So what we're looking at is elastic constant C12, elastic constant C33 and Poisson's ratio for 9 crystals of space group I4/mmm, all calculated with PET-OMat-S in UPET.

```
crystal     C12 (GPa)  C33 (GPa)  Poisson's ratio
ZrH2            102.8        138             0.41
Pd3Ru2Si10      117.8        146             0.46
Ti2AlCu          95.9        157             0.36
NiAuSn           71.1        178             0.38
Co2Cu            80.4        206             0.31
ThAl8Pd4         76.4        212             0.27
Fe2CoPd         110.8        218             0.35
TiCo2Si2        135.7        302             0.31
Cr4N3             9.8        420             0.21
```

- For elastic constant C33, the two ends are Cr4N3 at 420 GPa and ZrH2 at 138 GPa.
- There's a tendency here in the other direction. Where the elastic constant C33 is higher, the Poisson's ratio is usually lower.
- If you compare Fe2CoPd with Co2Cu, it goes against the trend. Fe2CoPd has the higher elastic constant C33 (218 GPa against 206 GPa), and still its Poisson's ratio (0.35) is higher than that of Co2Cu (0.31).